**Point defects in crystals that contain arsenic: outward shift of the neighbours, maximum shift of a host atom and defect formation energy**

Here we give the outward shift of the neighbours, maximum shift of a host atom and defect formation energy of 9 point defects in crystals that contain arsenic. The values come from PET-OMat-S calculations in UPET 0.3.1.

```
crystal     crystal structure                                                                 defect  mean outward shift of neighbours (Å)  max. shift of a host atom (Å)  defect formation energy (eV)
InPd5As                P4/mmm                                    Pd-on-As antisite, cell of 28 atoms                                  0.09                           0.09                          2.81
Si2AsP                      –                As-on-P antisite (site 1 of 3), sheet, cell of 36 atoms                                  0.02                           0.05                          0.18
CaMg2As2                P-3m1                                           As vacancy, cell of 29 atoms                                 -0.01                           0.15                          3.14
GaMoAs                   Fmm2  Mo vacancy, +0.8% biaxial strain in the (110) plane, cell of 26 atoms                                 -0.01                           0.12                          1.83
Al3As2P                  P3m1                                            P vacancy, cell of 53 atoms                                 -0.04                           0.38                          3.97
Ga2AsP                  P-4m2                             Ga vacancy (next to 4 P), cell of 31 atoms                                 -0.10                           0.10                          3.92
Ga3AlAs4                  R3m                                           Al vacancy, cell of 31 atoms                                 -0.13                           0.28                          3.37
AlIn3As2P2                 Pm                      Al-on-In antisite (site 3 of 3), cell of 32 atoms                                 -0.15                           0.15                         -0.56
Al2AsP                    R3m                    Al vacancy (next to 3 As and 1 P), cell of 51 atoms                                 -0.26                           0.33                          4.09
```

Crystals with a larger maximum shift of a host atom mostly have a smaller outward shift of the neighbours. There are exceptions. Compare the P vacancy in Al3As2P and the Al-on-In antisite in AlIn3As2P2: maximum shift of a host atom 0.38 Å and 0.15 Å, outward shift of the neighbours -0.04 Å and -0.15 Å. Here the crystal with the larger maximum shift of a host atom has the larger outward shift of the neighbours, against the trend. Group the crystals that contain aluminium. There are 4 of them, with a mean maximum shift of a host atom of 0.29 Å. The others average 0.10 Å. The defect energies refer to neutral defects. Atoms that are added or removed come from or go to the pure elements.